In what follows, 15 films with (110) faces are compared by their surface energy and mean nearest-neighbour distance, all calculated with PET-OMat-S in UPET 0.3.1.

```
crystal        crystal structure    film  surface energy (J/m²)  mean nearest-neighbour distance (Å)
MgZnSe2(110)               I-42d   4.1 Å                  0.303                                2.432
NiPtSiGe(110)               Pmm2   9.5 Å                  0.543                                2.379
LuSe(110)              rock salt   5.9 Å                  0.639                                2.806
Ca2AuN(110)                 Cmcm   3.4 Å                  0.735                                2.339
YScN2(110)                P4/mmm   7.0 Å                  0.966                                2.271
NaGe2N3(110)              Cmc2_1  10.1 Å                  1.061                                1.913
Si(110)                 I4_1/amd   6.7 Å                  1.082                                2.437
ZrHfN2(110)               P4/mmm  11.3 Å                  1.179                                2.245
VNiP(110)           half-Heusler   3.8 Å                  1.397                                2.274
Fe2PdPt(110)              P4/mmm   7.7 Å                  2.008                                2.638
TiNbRu2(110)             Heusler   6.6 Å                  2.127                                2.655
MgO(110)               rock salt   8.9 Å                  2.166                                2.053
TiAlRu2(110)              P4/mmm   4.3 Å                  2.329                                2.535
ZrN(110)               rock salt   4.9 Å                  2.438                                2.227
WMo(110)               CsCl type  11.1 Å                  3.002                                2.683
```

Across the table, the surface energy is highest for WMo(110) (3.002 J/m²) and lowest for MgZnSe2(110) (0.303 J/m²). Within this set, knowing the surface energy gives no clear indication of the mean nearest-neighbour distance. NaGe2N3(110) and Si(110) have nearly the same surface energy (1.061 J/m² and 1.082 J/m²) but clearly different mean nearest-neighbour distances (1.913 Å and 2.437 Å).